Calculated electron affinity, ionisation energy and band gap of films with (010) faces

For 15 films with (010) faces, the table gives the electron affinity, ionisation energy and band gap as calculated with PBEsol in GPAW 26.7.0. Structural relaxation had been carried out separately, with PBE.

| crystal | crystal structure | film | electron affinity (eV) | ionisation energy (eV) | band gap (eV) |
|---|---|---|---|---|---|
| SiO2(010) | Pna2_1 | 14.2 Å | 3.81 | 7.853 | 4.045 |
| TiGeO4(010) | Cmmm | 16.3 Å | 6.79 | 7.677 | 0.884 |
| MgV2O6(010) | C2/m | 6.9 Å | 4.81 | 7.545 | 2.735 |
| GeSnO4(010) | Cmmm | 10.0 Å | 6.44 | 7.227 | 0.790 |
| Ge2N2O(010) | Cmc2_1 | 8.8 Å | 4.90 | 6.504 | 1.600 |
| Si2N2O(010) | Cmc2_1 | 5.5 Å | 3.80 | 6.396 | 2.599 |
| Au2O3(010) | Fdd2 | 9.7 Å | 5.99 | 6.176 | 0.191 |
| Zn3Be3Se2S4(010) | Cm | 16.8 Å | 3.31 | 6.122 | 2.808 |
| Cd3TeSeS(010) | Imm2 | 8.9 Å | 4.37 | 5.471 | 1.098 |
| TeO2(010) | P2_12_12_1 | 5.1 Å | 2.50 | 5.388 | 2.891 |
| AlGaInP3(010) | Imm2 | 6.0 Å | 4.94 | 5.375 | 0.430 |
| AlGa2As2P(010) | Imm2 | 8.0 Å | 4.14 | 5.201 | 1.063 |
| AlBN2(010) | Cm | 6.7 Å | 3.09 | 5.012 | 1.926 |
| Bi2Sb2Te3Se3(010) | Cm | 4.2 Å | 3.22 | 4.762 | 1.538 |
| Ge2Sb2Te5(010) | Cm | 12.2 Å | 3.99 | 4.512 | 0.525 |

At the extremes of band gap stand SiO2(010) with 4.045 eV and Au2O3(010) with 0.191 eV. Crystals with a larger band gap tend to have a smaller electron affinity. A counterexample is SiO2(010), whose band gap of 4.045 eV is larger than the 1.926 eV of AlBN2(010), while its electron affinity, 3.81 eV, is larger than the 3.09 eV found for AlBN2(010). Also contrary to the tendency, MgV2O6(010) has a larger band gap than Bi2Sb2Te3Se3(010), 2.735 eV compared with 1.538 eV, while its electron affinity, at 4.81 eV, is larger than the 3.22 eV found for Bi2Sb2Te3Se3(010). Averaged over the 4 crystals that contain germanium, the band gap is 0.950 eV, against 1.939 eV for the rest.